The volume per atom, density and formation energy of 6 crystals of four elements were calculated with vdW-DF-C09 in SIESTA 5.4.2 and are listed below. Unlike the other columns, the mean atomic mass is not a result of the calculations but of the formula.

```
crystal      structure  volume per atom (Å³)  mean atomic mass (u)  density (g/cm³)  formation energy (eV/atom)
In6SbAsP4         C222                  27.9                    84              5.0                     −0.1318
GaSb3Te2Se4         Cm                  27.3                   101              6.1                     −0.2597
Sr2MgWSe6         I4/m                  25.0                    86              5.7                     −1.1068
Al2GaP2N          P3m1                  17.3                    33              3.2                     −0.5558
TiSiPb2O6       P4/mmm                  11.3                    59              8.6                     −2.3744
TaNbCN          P6_3mc                  11.0                    75             11.3                     −1.1242
```

Crystals with a larger volume per atom mostly have a higher formation energy as well. Sr2MgWSe6 and Al2GaP2N go against this. Sr2MgWSe6 has the larger volume per atom (25.0 Å³ against 17.3 Å³), yet its formation energy is lower: −1.1068 eV/atom against −0.5558 eV/atom. The formation energy is highest for In6SbAsP4 (−0.1318 eV/atom) and lowest for TiSiPb2O6 (−2.3744 eV/atom).